# Maximum zone-centre phonon frequency without LO shift, minimum optical phonon frequency, formation energy and volume per atom computed for a set of crystals that contain zinc

The table lists the maximum zone-centre phonon frequency without LO shift, minimum optical phonon frequency, formation energy and volume per atom of 17 crystals that contain zinc, calculated with PET-MAD-S 1.6+D3(BJ) in UPET.

```
crystal             max. phonon at Γ, no LO shift (cm⁻¹)  min. optical phonon at Γ (cm⁻¹)  formation energy (eV/atom)  volume per atom (Å³)
Zn3Si2GeN6 (P31m)                                 1004.0                           151.24                     −0.5666                  10.7
ZnCdAsI (P3m1)                                     256.3                            30.56                     −0.4396                  28.8
ZnS (wurtzite)                                     340.8                            67.66                     −1.0569                  19.3
ZnAlBiS4 (I-4)                                     429.1                            62.91                     −0.8263                  24.1
ZnCdH2F2 (Cmmm)                                   1479.9                           −84.72                     −1.0865                  11.5
ZnPbSe2 (P3m1)                                     210.0                            13.22                     −0.5843                  29.4
Zn2BrCl3 (P3m1)                                    271.6                            24.86                     −1.3347                  21.9
MgZnBr4 (P2/m)                                     287.0                            70.57                     −1.5367                  25.6
Zn3TeSeS (Cm)                                      304.9                            65.21                     −0.7983                  23.0
MgZnAsI (P3m1)                                     365.0                            31.88                     −0.6689                  28.5
Zn5PbSe3S3 (Cm)                                    346.4                            16.40                     −0.8137                  22.9
Zn2Cd3Se2S3 (R3m)                                  333.3                            27.05                     −0.8419                  23.9
ZnHgTeSe (R3m)                                     180.3                            28.36                     −0.4004                  28.4
Rb2MgZnF6 (P4/mmm)                                 432.8                            99.77                     −3.2388                  13.4
ZnGeN2 (R3m)                                       809.4                           133.06                     −0.2317                  11.4
Zn2AsBr (P2)                                       309.0                           −33.17                     −0.4987                  22.7
SrZnH2F2 (Cmmm)                                   1336.3                          −910.40                     −1.7009                  14.4
```

The volume per atom tends to fall as the maximum zone-centre phonon frequency without LO shift rises across the table. An exception appears when MgZnAsI is compared with Zn2BrCl3. With a maximum zone-centre phonon frequency without LO shift of 365.0 cm⁻¹ against 271.6 cm⁻¹, MgZnAsI has the higher maximum zone-centre phonon frequency without LO shift, while its volume per atom (28.5 Å³) is larger than that of Zn2BrCl3 (21.9 Å³). Averaged over the 3 crystals that contain fluorine, the volume per atom is 13.1 Å³. The remaining crystals average 22.9 Å³.

Phonon frequencies below zero in this table stand for imaginary frequencies. Their presence means that the structure is not stable as given.